# Notes on films with (100) faces: surface energy, minimum direct gap, electron affinity and mean nearest-neighbour distance

Each row is one of 7 films with (100) faces. The columns hold the surface energy, minimum direct gap, electron affinity and mean nearest-neighbour distance. We calculated them in SIESTA with PBE.

```
crystal          crystal structure    film  surface energy (J/m²)  minimum direct gap (eV)  electron affinity (eV)  mean nearest-neighbour distance (Å)
HfTiO4(100)                 Pmn2_1   5.8 Å                   0.34                     4.05                    3.44                                 1.85
HfO2(100)                   Pca2_1   7.9 Å                   1.28                     4.02                    2.87                                 2.01
La2Si3N4O3(100)            P-42_1m   3.9 Å                   1.58                     2.76                    1.69                                 1.82
LaNbSi2O8(100)               I-4m2   3.4 Å                   0.79                     1.12                    5.47                                 1.75
SnSiO4(100)                P-42_1m   8.9 Å                   0.89                     1.37                    5.97                                 1.82
KClO3(100)                    Pnma  20.7 Å                   0.11                     5.06                    1.40                                 1.80
IrWO4(100)                 P-42_1m   9.2 Å                   1.14                     0.29                    5.05                                 1.92
```

The electron affinity spans a range from 1.40 eV for KClO3(100) to 5.97 eV for SnSiO4(100). Compare the electron affinity with the minimum direct gap. On the whole, a larger electron affinity comes with a smaller minimum direct gap. The tendency does not always hold. For HfTiO4(100) the electron affinity is 3.44 eV, for La2Si3N4O3(100) it is 1.69 eV. The minimum direct gap of HfTiO4(100) is 4.05 eV, which is larger than the 2.76 eV of La2Si3N4O3(100).